**Crystals that contain aluminium: calculated density and volume per atom**

The table below lists the density and volume per atom of 9 crystals that contain aluminium, all calculated with MACE-MPA-0 in MACE.

```json
[
  {"crystal": "AlB2N3 (Imm2)", "density (g/cm³)": 3.43, "volume per atom (Å³)": 7.3},
  {"crystal": "Al2CdS4 (spinel)", "density (g/cm³)": 3.52, "volume per atom (Å³)": 19.8},
  {"crystal": "Sc2MnAlC (P4/mmm)", "density (g/cm³)": 3.96, "volume per atom (Å³)": 15.4},
  {"crystal": "Al3GaSb4 (P-4m2)", "density (g/cm³)": 4.43, "volume per atom (Å³)": 29.9},
  {"crystal": "AlGaInAs3 (Cc)", "density (g/cm³)": 4.75, "volume per atom (Å³)": 25.4},
  {"crystal": "AlGa4Sb5 (I-4)", "density (g/cm³)": 5.09, "volume per atom (Å³)": 29.8},
  {"crystal": "Al4AuPd (R-3m)", "density (g/cm³)": 6.34, "volume per atom (Å³)": 18.0},
  {"crystal": "ScNbAlGaSb2 (Cm)", "density (g/cm³)": 6.61, "volume per atom (Å³)": 20.0},
  {"crystal": "Lu3AlO6 (Cm)", "density (g/cm³)": 7.95, "volume per atom (Å³)": 13.5}
]
```

- The density is highest for Lu3AlO6 (7.95 g/cm³) and lowest for AlB2N3 (3.43 g/cm³).
- In this table, the volume per atom and the density show no clear relation to each other.
- In g/cm³, the density is 1.6605 times the mean atomic mass in u divided by the volume per atom in Å³.
- With a volume per atom of 19.8 Å³ for Al2CdS4 and 20.0 Å³ for ScNbAlGaSb2, the two crystals are close in this respect, but their density values of 3.52 g/cm³ and 6.61 g/cm³ are clearly apart.